## Debye temperature, volume per atom and density of crystals that contain fluorine

The Debye temperature, volume per atom and density of 9 crystals that contain fluorine were calculated with SevenNet-0 in SevenNet and are listed below.

```json
[
  {"crystal": "Pb2OF5", "structure": "C2/m", "elastic Debye temperature (K)": 202.57, "volume per atom (Å³)": 17.001, "density (g/cm³)": 6.4},
  {"crystal": "RbZnF3", "structure": "cubic perovskite", "elastic Debye temperature (K)": 348.86, "volume per atom (Å³)": 14.702, "density (g/cm³)": 4.7},
  {"crystal": "KFeF3", "structure": "cubic perovskite", "elastic Debye temperature (K)": 302.62, "volume per atom (Å³)": 14.559, "density (g/cm³)": 3.5},
  {"crystal": "Ti4Pb2ClO9F", "structure": "Cm", "elastic Debye temperature (K)": 343.56, "volume per atom (Å³)": 14.166, "density (g/cm³)": 5.5},
  {"crystal": "MgSc4ZnN4F4", "structure": "F-43m", "elastic Debye temperature (K)": 397.90, "volume per atom (Å³)": 13.489, "density (g/cm³)": 3.5},
  {"crystal": "MnZnCo2F8", "structure": "Pm", "elastic Debye temperature (K)": 353.92, "volume per atom (Å³)": 12.603, "density (g/cm³)": 4.3},
  {"crystal": "FeSO4F", "structure": "C2/c", "elastic Debye temperature (K)": 418.55, "volume per atom (Å³)": 12.456, "density (g/cm³)": 3.3},
  {"crystal": "Mg4Zn2CoNiF16", "structure": "P-1", "elastic Debye temperature (K)": 449.49, "volume per atom (Å³)": 11.662, "density (g/cm³)": 3.9},
  {"crystal": "Mg4OF6", "structure": "P4_2/nmc", "elastic Debye temperature (K)": 497.89, "volume per atom (Å³)": 10.725, "density (g/cm³)": 3.2}
]
```

In most cases, the crystal with the higher Debye temperature has the smaller volume per atom. Counterexample: RbZnF3 and KFeF3. Debye temperature: 348.86 K and 302.62 K. Volume per atom: 14.702 Å³ and 14.559 Å³. So RbZnF3 has the higher Debye temperature and yet the larger volume per atom. Average Debye temperature of the 3 crystals that contain magnesium: 448.43 K. Of the others: 328.35 K.